In the table, 9 crystals that contain palladium are listed together with their formation energy, degree of spin polarisation near the Fermi level and maximum atomic spin moment, obtained from PBE calculations performed in VASP 6.6.1.

```
crystal	formation energy (eV/atom)	degree of spin polarisation (%)	max. spin moment of an atom (μB)
MnCo4Pd2Pt (Pmmm)	0.0303	66.6	3.4
MnNiPdPt (Pmmm)	-0.2443	12.5	3.7
MnNi4Pd2Pt (Pmmm)	-0.0661	60.3	3.6
FeCoPd2 (P4/mmm)	-0.0186	64.6	3.1
MnFe4Pd2Pt (Pmmm)	-0.0114	56.4	3.5
Fe5Co2Pd3 (P4/mmm)	-0.0290	63.3	3.0
MnFe2Co2NiPdPt (R3m)	0.0587	68.5	3.4
ZnCoPdPt (Pmm2)	-0.2355	70.4	1.9
Mn3Pd3AsP2 (P-62m)	-0.3255	3.5	3.7
```

An inverse relation between maximum atomic spin moment and degree of spin polarisation near the Fermi level is observed: a larger maximum atomic spin moment mostly goes with a lower degree of spin polarisation near the Fermi level. A counterexample is MnFe2Co2NiPdPt, whose maximum atomic spin moment (3.4 μB) is larger than that of Fe5Co2Pd3 (3.0 μB) but whose degree of spin polarisation near the Fermi level (68.5 %) is higher than the value for Fe5Co2Pd3 (63.3 %).